Table of bulk modulus, elastic constant C33, maximum zone-centre phonon frequency without LO shift and lattice parameter c for crystals with the hcp structure

The table lists the bulk modulus, elastic constant C33, maximum zone-centre phonon frequency without LO shift and lattice parameter c of 11 crystals with the hcp structure, as calculated with r2SCAN in VASP.

```
crystal  bulk modulus (GPa)  C33 (GPa)  max. phonon at Γ, no LO shift (cm⁻¹)  c (Å)
Sc                       55       96.8                                236.23   5.19
Au                      151      194.0                                134.37   4.88
Ti                      120      201.3                                172.23   4.64
Pd                      184      272.0                                212.79   4.63
Cu                      161      286.5                                254.65   4.13
Ni                      210      351.1                                293.38   4.08
Co                      219      393.0                                119.68   4.02
Rh                      282      477.5                                245.39   4.35
Ir                      377      641.1                                198.97   4.44
Re                      396      702.5                                114.28   4.46
Os                      439      887.4                                218.88   4.32
```

Among these crystals, the elastic constant C33 of Os is the highest, at 887.4 GPa. That of Sc is the lowest, at 96.8 GPa. The elastic constant C33 broadly follows the bulk modulus: where the bulk modulus is higher, the elastic constant C33 is mostly higher too. The tendency does not hold for every pair. For Au, the bulk modulus is higher than for Ti (151 GPa and 120 GPa), but the elastic constant C33 is lower (194.0 GPa and 201.3 GPa).